Point defects in crystals that contain sulfur: defect formation energy and gap between filled and empty levels

The table lists defect formation energy and gap between filled and empty levels for 16 point defects in crystals that contain sulfur, calculated with r2SCAN in GPAW.

```
crystal     crystal structure                                                      defect  defect formation energy (eV)  gap between filled and empty levels (eV)
Pb4Se3S                P4/mmm                           Se interstitial, cell of 33 atoms                          1.43                                      0.52
Cd2SnS3                 P-3m1         S vacancy (next to 3 Cd and 3 Sn), cell of 23 atoms                          2.48                                      0.03
Ga2HgS4                   I-4                            H interstitial, cell of 36 atoms                          1.67                                      0.00
PtSnSeS3                 Ima2                          S-on-Pt antisite, cell of 24 atoms                          3.10                                      0.72
ZrSiS                  P4/nmm                            S interstitial, cell of 25 atoms                          4.95                                      0.00
GeS                         –                   S-on-Ge antisite, sheet, cell of 32 atoms                          1.19                                      1.71
ZrSnS4                     Pc                          S-on-Sn antisite, cell of 24 atoms                          2.59                                      0.86
Sn4Se5S3                   Cm  Se-on-Sn antisite (next to 3 S and 3 Se), cell of 24 atoms                          2.31                                      0.73
ReTeS                   F-43m                          Re-on-S antisite, cell of 24 atoms                          5.20                                      0.00
K2Sb4S7                  C2/c                   S vacancy (site 1 of 4), cell of 25 atoms                          1.68                                      1.18
Sn2SO3                   R-3m                           Sn interstitial, cell of 25 atoms                          1.82                                      0.79
MgCdSeS                  P3m1                          S-on-Se antisite, cell of 36 atoms                         -0.25                                      1.98
Al8Te4SeS3                  –           Al vacancy (site 3 of 4), sheet, cell of 31 atoms                          1.44                                      0.00
LiGaS2                 Pna2_1                   S vacancy (site 2 of 2), cell of 31 atoms                          3.03                                      2.79
BiSb3Te3S3                  –  S vacancy (next to 2 Bi and 1 Sb), sheet, cell of 19 atoms                          1.69                                      0.74
SnSeS                    Imma                         Sn-on-Se antisite, cell of 24 atoms                          1.62                                      0.00
```

In this set, gap between filled and empty levels does not follow defect formation energy in any clear way. Similar defect formation energy, different gap between filled and empty levels: the H interstitial in Ga2HgS4 at 1.67 eV and 0.00 eV, the S vacancy in K2Sb4S7 at 1.68 eV and 1.18 eV. All defects are neutral, with energies referred to atoms exchanged with the pure elements.